### Computed maximum gap near the Fermi level and maximum shift of a host atom of point defects in crystals that contain tellurium

We calculated maximum gap near the Fermi level and maximum shift of a host atom for 15 point defects in crystals that contain tellurium. The method was PBE. The program was VASP 6.6.1. The results are listed below.

```
crystal       crystal structure                                                                         defect  max. gap near the Fermi level (eV)  max. shift of a host atom (Å)
SnTe                  rock salt                                                   Te vacancy, cell of 31 atoms                               0.274                           0.60
Bi2Sb2Te4SeS                  –                              Te vacancy (site 4 of 4), sheet, cell of 19 atoms                               0.315                           0.20
CdTe                   wurtzite                                            Te-on-Cd antisite, cell of 36 atoms                               0.359                           0.28
Zn2Cd2TeS3                 Pmm2                            Cd vacancy (next to 2 S and 2 Te), cell of 31 atoms                               0.436                           0.60
Pb2TeSe                      Pm                                              Te interstitial, cell of 25 atoms                               0.474                           1.50
Bi2TeSe2                      –                                            Te vacancy, sheet, cell of 34 atoms                               0.529                           0.15
Cd4TeSe2S                  P3m1                                     Se vacancy (site 2 of 2), cell of 31 atoms                               0.531                           0.91
BiSbTe2Se                     –                    Se vacancy (next to 1 Bi and 2 Sb), sheet, cell of 19 atoms                               0.543                           0.11
MgPbTeSe                    R3m                                              Cu interstitial, cell of 29 atoms                               0.563                           0.37
SnBiSbTe4                     –                                            Sn vacancy, sheet, cell of 27 atoms                               0.587                           0.39
GeSb2Te2Se2                   –                      Ge-on-Sb antisite (next to 6 Te), sheet, cell of 28 atoms                               0.636                           0.25
ZnGa2Te4                    I-4                                            Ga-on-Zn antisite, cell of 35 atoms                               0.824                           0.04
MgZnTe2                    P3m1                                    Te vacancy (next to 4 Zn), cell of 31 atoms                               1.010                           1.54
MgZn3Te4                  P-43m                                                   Mg vacancy, cell of 31 atoms                               1.166                           0.24
MgTe                   wurtzite  Mg-on-Te antisite, −0.5% biaxial strain in the (0001) plane, cell of 36 atoms                               1.330                           0.47
```

The maximum shift of a host atom ranges from 0.04 Å for the Ga-on-Zn antisite in ZnGa2Te4 to 1.54 Å for the Te vacancy in MgZnTe2. In this table, maximum gap near the Fermi level and maximum shift of a host atom show no clear relation.